Below, mean nearest-neighbour distance and work function for 17 films with (110) faces. All of it was calculated in the unnamed code at the PBEsol level.

```
crystal           crystal structure                     film  mean nearest-neighbour distance (Å)  work function (eV)
EuO(110)                  rock salt                    7.0 Å                                2.310               2.386
La3InCu6Pd2(110)                  –   7 Å, Pd at the surface                                2.718               3.167
Ti2N(110)                    rutile                   13.9 Å                                2.037               3.607
In3Ag5Au(110)                     –  12 Å, In at the surface                                2.869               3.934
TiNbCoRu(110)                     –   9 Å, Co at the surface                                2.530               4.181
Al2Cu3Sn10(110)                   –   8 Å, Al at the surface                                2.621               4.257
Ru2Mo(110)                     C2/m                    5.2 Å                                2.479               4.370
TiVGe4(110)                    F222                    6.4 Å                                2.494               4.434
RuO2(110)                      Pa-3                    5.1 Å                                1.879               4.854
Zn2NiPt(110)                      –   9 Å, Ni at the surface                                2.512               4.977
NiRu(110)                    P4/mmm                   10.9 Å                                2.503               5.021
FeSi(110)                         –  14 Å, Fe at the surface                                2.329               5.030
IrO2(110)                      Pa-3                    3.4 Å                                1.885               5.066
Fe4CoPt5(110)                P4/mmm                    5.7 Å                                2.618               5.134
CuPd(110)                 CsCl type                   10.5 Å                                2.549               5.153
VO2(110)                          –   13 Å, O at the surface                                1.829               5.411
PdPt2(110)                   I4/mmm                    7.8 Å                                2.710               5.549
```

Plot mean nearest-neighbour distance against work function for this set and you get a scatter without an obvious trend. In3Ag5Au(110) has the largest mean nearest-neighbour distance in the table, 2.869 Å, while VO2(110) has the smallest, 1.829 Å. The work function barely separates IrO2(110) (5.066 eV) from Fe4CoPt5(110) (5.134 eV). The mean nearest-neighbour distance does: 1.885 Å against 2.618 Å.